**Minimum optical phonon frequency and volume per atom across crystals of two elements, computed values**

The values in the table are computed ones: the minimum optical phonon frequency and volume per atom of 9 crystals of two elements, from HSE06 runs in the unnamed plane-wave code. The mean atomic mass is not a calculated property here. It is taken straight from the composition given by the formula.

```
crystal	min. optical phonon at Γ (cm⁻¹)	mean atomic mass (u)	volume per atom (Å³)
SiC (P3m1)	171.2	20.0	10.281
Ti5Cu3 (P4/mmm)	84.8	53.7	15.081
Cu3As (ReO3 type)	-74.7	66.4	24.229
Ru3Ge (P6_3/mmc)	-125.8	94.0	13.504
TiAu4 (I4/m)	68.2	167.1	16.893
BiSb (R3m)	108.4	165.4	33.723
Ni3Sn4 (C2/m)	98.6	93.0	17.578
In2Se3 (C2/m)	-49.4	93.3	27.457
Ag3Sn (Pmmn)	62.3	110.6	19.066
```

The minimum optical phonon frequency spans the range from −125.8 cm⁻¹ for Ru3Ge to 171.2 cm⁻¹ for SiC. In this table the mean atomic mass and the minimum optical phonon frequency show no clear relation to each other. A similar mean atomic mass does not mean a similar minimum optical phonon frequency. Ru3Ge and Ni3Sn4 have 94.0 u and 93.0 u for the mean atomic mass, but −125.8 cm⁻¹ and 98.6 cm⁻¹ for the minimum optical phonon frequency.

A word on the phonon table for those new to it: negative frequencies are how imaginary ones are written, and any structure that has them is not stable in this form.